Worked example: density of states near the Fermi level, degree of spin polarisation near the Fermi level and net spin moment per atom of crystals that contain niobium

For this exercise we calculated the density of states near the Fermi level, degree of spin polarisation near the Fermi level and net spin moment per atom of 8 crystals that contain niobium with r2SCAN, using VASP 6.6.1, and collected the results in the table. We did not relax the structures again, since they had already been relaxed with PBEsol.

| crystal | structure | DOS within 0.2 eV of the Fermi level (states/eV per atom) | degree of spin polarisation (%) | net moment per atom (μB) |
|---|---|---|---|---|
| Sr2NbRuO6 | C2/m | 0.297 | 100 | 0.100 |
| NbVO4 | Cmmm | 0.406 | 83 | 0.322 |
| NbCrTe4 | Cmmm | 0.432 | 42 | 0.517 |
| TiNbAl3Co | Amm2 | 0.548 | 30 | 0.272 |
| NbCrN2 | P-6m2 | 0.574 | 24 | 0.400 |
| NbVSe5 | Cm | 0.291 | 23 | 0.125 |
| Nb2CrCN2 | Imm2 | 0.404 | 22 | 0.355 |
| NbMnC | I-4m2 | 0.609 | 5 | 0.866 |

Crystals with a larger net spin moment per atom mostly have a higher density of states near the Fermi level as well, although this is a tendency rather than a strict rule. Nb2CrCN2 and TiNbAl3Co go against this. The net spin moment per atom is larger for Nb2CrCN2 (0.355 μB) than for TiNbAl3Co (0.272 μB), whereas the density of states near the Fermi level of Nb2CrCN2, 0.404 states/eV per atom, is lower than that of TiNbAl3Co, 0.548 states/eV per atom. The density of states near the Fermi level ranges from 0.291 states/eV per atom for NbVSe5 to 0.609 states/eV per atom for NbMnC.

Whether all of these crystals can be made is not something these calculations can show, and some of them exist only on paper.